# Formation energy and maximum atomic spin moment of crystals that contain titanium

Calculations with PBE in VASP gave the formation energy and maximum atomic spin moment listed here for 13 crystals that contain titanium.

```
crystal               formation energy (eV/atom)  max. spin moment of an atom (μB)
ScTiFeCo3 (P6_3/mmc)                      −0.308                               2.1
Zr2TiCrN4 (P2/m)                          −1.359                               2.1
TiTa2CrN4 (P3m1)                          −0.797                               2.0
TiV2MoO8 (Cmmm)                           −2.399                               1.3
Ti5Co4Sb4 (R3m)                           −0.464                               1.2
Hf2TiVSe8 (Pm)                            −0.901                               1.2
TiVO4 (Pmc2_1)                            −2.717                               1.0
YTiO3 (P3m1)                              −3.042                               0.9
Ti3Nb (Fm-3m)                              0.075                               0.6
Y2ScTiO6 (I4/m)                           −3.218                               0.5
Ti6Al16Co7 (Fm-3m)                        −0.511                               0.0
YTi2Co3Si3 (Amm2)                         −0.677                               0.0
Ti3Al2NiC (Fd-3m)                         −0.679                               0.0
```

No clear connection between the formation energy and the maximum atomic spin moment appears in these data. The highest formation energy in the table belongs to Ti3Nb, at 0.075 eV/atom, and the lowest to Y2ScTiO6, at −3.218 eV/atom. Of the crystals, 4 contain oxygen. Their mean formation energy is −2.844 eV/atom, compared with −0.625 eV/atom for the remainder.